In the table below, 14 crystals of space group R3m are listed together with their volume per atom and formation energy, which were calculated with PET-OMat-S using UPET. Unlike the other columns, the mean atomic mass was not calculated but derived from the formula.

```
crystal     mean atomic mass (u)  volume per atom (Å³)  formation energy (eV/atom)
SnPb4Te4Se                 153.7                  33.9                       -0.41
In4Sb3As                   112.4                  34.8                       -0.13
CuHgTeS                    105.9                  25.5                       -0.06
Ga3InSb4                   101.4                  31.6                       -0.12
GaIn2BSb4                   99.7                  30.2                        0.19
KLaTeS                      84.4                  34.2                       -1.69
BaZrPCl                     73.7                  25.8                       -1.33
Na4Sb4Se7S                  72.7                  26.1                       -0.63
HfNb2VC4                    57.9                  11.1                       -0.60
GaBAs2                      57.6                  18.7                        0.05
Na3SbSeS3                   45.7                  24.8                       -0.76
Si7Sn                       39.4                  22.1                        0.09
TaSi4C5                     35.3                  11.2                       -0.11
Al3Ga2N5                    29.0                  11.1                       -1.07
```

A similar volume per atom does not imply a similar mean atomic mass: SnPb4Te4Se and KLaTeS, at 33.9 Å³ and 34.2 Å³, have a mean atomic mass of 153.7 u and 84.4 u respectively. A larger volume per atom tends to go with a higher mean atomic mass in this table. This does not hold for KLaTeS and CuHgTeS. The volume per atom of KLaTeS is larger (34.2 Å³ against 25.5 Å³), but its mean atomic mass is lower (84.4 u against 105.9 u). A further exception is given by Si7Sn and HfNb2VC4. The larger volume per atom is found for Si7Sn (22.1 Å³ against 11.1 Å³), yet its mean atomic mass (39.4 u) is lower than that of HfNb2VC4 (57.9 u). Averaged over the 3 crystals that contain indium, the volume per atom is 32.2 Å³, and averaged over the others, 22.2 Å³.